The table lists 7 point defects in crystals that contain arsenic. For each one it gives the maximum atomic spin moment and density of states near the Fermi level. All values were calculated with PBEsol in the unnamed plane-wave code.

\begin{tabular}{lrrrr}
\hline
crystal & crystal structure & defect & max. spin moment of an atom (μB) & DOS within 0.4 eV of the Fermi level (states/eV per atom) \\
\hline
TiAs & NiAs type & Fe-doped, −0.8\% biaxial strain in the (0001) plane, cell of 36 atoms & 2.07 & 0.8 \\
CeAs & rock salt & 6.25\% Zr & 0.49 & 3.9 \\
KFe2As2 & I4/mmm & K vacancy, cell of 24 atoms & 1.19 & 0.8 \\
BaMn2As2 & I4/mmm & As vacancy, cell of 24 atoms & 3.28 & 0.5 \\
CaFe2As2 & I4/mmm & As interstitial, cell of 26 atoms & 0.23 & 0.7 \\
LiMnAs & P4/nmm & Mn vacancy, cell of 23 atoms & 3.35 & 0.3 \\
LaCrAsS & P4/nmm & La vacancy, cell of 31 atoms & 2.79 & 0.5 \\
\hline
\end{tabular}

Crystals with a higher density of states near the Fermi level tend to have a smaller maximum atomic spin moment. The trend is not strict. For Fe-doped TiAs the density of states near the Fermi level is 0.8 states/eV per atom, for the As interstitial in CaFe2As2 it is 0.7 states/eV per atom. So Fe-doped TiAs has the higher density of states near the Fermi level. But the maximum atomic spin moment of Fe-doped TiAs (2.07 μB) is larger than that of the As interstitial in CaFe2As2 (0.23 μB). The density of states near the Fermi level is highest for CeAs with 6.25% Zr (3.9 states/eV per atom) and lowest for the Mn vacancy in LiMnAs (0.3 states/eV per atom).